## Computed lattice parameter b and volume per atom in crystals of space group P-1

The table lists the lattice parameter b and volume per atom of 14 crystals of space group P-1, calculated with PBEsol in CP2K. The mean atomic mass follows from the formula alone and does not come from the calculations.

```
crystal        mean atomic mass (u)   b (Å)  volume per atom (Å³)
TiSi2GeO8                     25.39  5.1770                  9.00
SiGe2SnO8                     35.00  5.3465                  9.93
HfTiGe2O8                     41.63  5.4512                 10.55
Zn2PHO5                       26.97  5.6926                 10.86
TaVO5                         44.56  5.3776                 10.95
Sr4HfNb3O12                   49.98  5.7012                 13.19
Sr4Hf3NbO12                   58.54  5.7456                 13.38
BiSbP2O10                     39.48  5.5313                 13.52
BiSbAs2O10                    45.76  5.7040                 14.57
LaMnFeIr2As12                 90.19  7.3198                 17.83
Zn2PHS5                       35.89  7.0543                 19.75
Zn2PHSe5                      61.96  7.8788                 23.98
Ca4ZrHf3Te12                 115.91  7.8210                 30.24
Ca4Zr3HfTe12                 107.18  7.8453                 30.41
```

There is a tendency for a larger volume per atom to go with a larger lattice parameter b. BiSbP2O10 and Sr4HfNb3O12 go against this tendency. The volume per atom of BiSbP2O10 is larger (13.52 Å³ against 13.19 Å³), while its lattice parameter b is smaller: 5.5313 Å against 5.7012 Å.

The largest lattice parameter b in the table belongs to Zn2PHSe5 (7.8788 Å), the smallest to TiSi2GeO8 (5.1770 Å). The series Zn2PHO5 5.6926 Å, Zn2PHS5 7.0543 Å, Zn2PHSe5 7.8788 Å differs only in one element, taken from successive rows of the same group. The lattice parameter b rises with each step.